# Table of mean nearest-neighbour distance and band gap, crystals that contain indium

The table holds calculated mean nearest-neighbour distance and band gap of 14 crystals that contain indium. Method: r2SCAN. Program: VASP 6.6.1. Unlike the other values, the mean atomic mass is fixed by the formula.

| crystal | structure | mean nearest-neighbour distance (Å) | mean atomic mass (u) | band gap (eV) |
|---|---|---|---|---|
| In3Ag | P4/mmm | 3.074 | 113.1 | 0.000 |
| InCdAgSe3 | Cm | 2.604 | 95.3 | 0.171 |
| InCuAg2Au | R3m | 2.772 | 118.2 | 0.000 |
| ZnIn2SnP4 | I-42m | 2.450 | 67.2 | 1.090 |
| GaIn2Sb2As | Pm | 2.637 | 103.0 | 0.000 |
| ScInN2 | Pmmn | 2.258 | 46.9 | 2.186 |
| Al3InSe6 | Cm | 2.436 | 67.0 | 1.128 |
| In3Pb2Se2 | R-3m | 3.093 | 131.0 | 0.000 |
| YScInN3 | Pm | 2.316 | 48.5 | 1.588 |
| Ga3InAsP3 | Cm | 2.388 | 61.5 | 1.374 |
| InAu | CsCl type | 3.000 | 155.9 | 0.000 |
| MgIn2SnAs4 | I-42m | 2.622 | 84.0 | 0.590 |
| CsInCl3 | cubic perovskite | 2.928 | 70.8 | 0.000 |
| In5Sb2As2P | R3m | 2.671 | 99.8 | 0.000 |

- Where the mean nearest-neighbour distance is larger, the band gap is mostly smaller.
- Compare MgIn2SnAs4 and InCdAgSe3. For MgIn2SnAs4, the mean nearest-neighbour distance is 2.622 Å, for InCdAgSe3 it is 2.604 Å. So the mean nearest-neighbour distance of MgIn2SnAs4 is larger. But the band gap of MgIn2SnAs4, 0.590 eV, is larger than that of InCdAgSe3, 0.171 eV.
- In3Pb2Se2 has the largest mean nearest-neighbour distance in the table, 3.093 Å. The smallest mean nearest-neighbour distance belongs to ScInN2, with 2.258 Å.